# Table of effective hole mass, band gap and effective electron mass for crystals that contain tellurium

Here are 8 crystals that contain tellurium with their effective hole mass, band gap and effective electron mass, calculated with TASK using VASP. All structures had been relaxed beforehand with HSE06. As for the mean atomic mass, that is taken from the formula rather than calculated.

```
crystal      structure  hole mass (mₑ)  mean atomic mass (u)  band gap (eV)  electron mass (mₑ)
VAg3Te4          P-43m             0.5                 110.6           0.68               3.727
Na3VTe4          P-43m             3.1                  78.8           1.61               3.515
Li3VTe4          P-43m             1.2                  72.8           1.42               2.151
Al2TeS2         I4_1md             2.0                  49.1           3.82               0.475
AlGaTeS2          Imm2             2.0                  57.7           2.98               0.462
Al2CuAsTe2       I-4m2             0.4                  74.6           1.67               0.313
PbTe         rock salt             0.1                 167.4           1.73               0.175
In2Ag2TeSe3         C2             0.3                 101.2           1.02               0.117
```

On the whole, the effective hole mass rises with the effective electron mass in this table. Compare VAg3Te4 with Al2TeS2. The effective electron mass of VAg3Te4 is larger (3.727 mₑ against 0.475 mₑ), and still its effective hole mass of 0.5 mₑ is smaller than that of Al2TeS2, which is 2.0 mₑ. Looking at effective electron mass, VAg3Te4 comes out highest at 3.727 mₑ and In2Ag2TeSe3 lowest at 0.117 mₑ. On average, the effective electron mass is 3.131 mₑ for the 3 crystals that contain vanadium and 0.308 mₑ for the others.

Calculations of this kind don't show whether all of these crystals can actually be made, and some of them exist only on paper.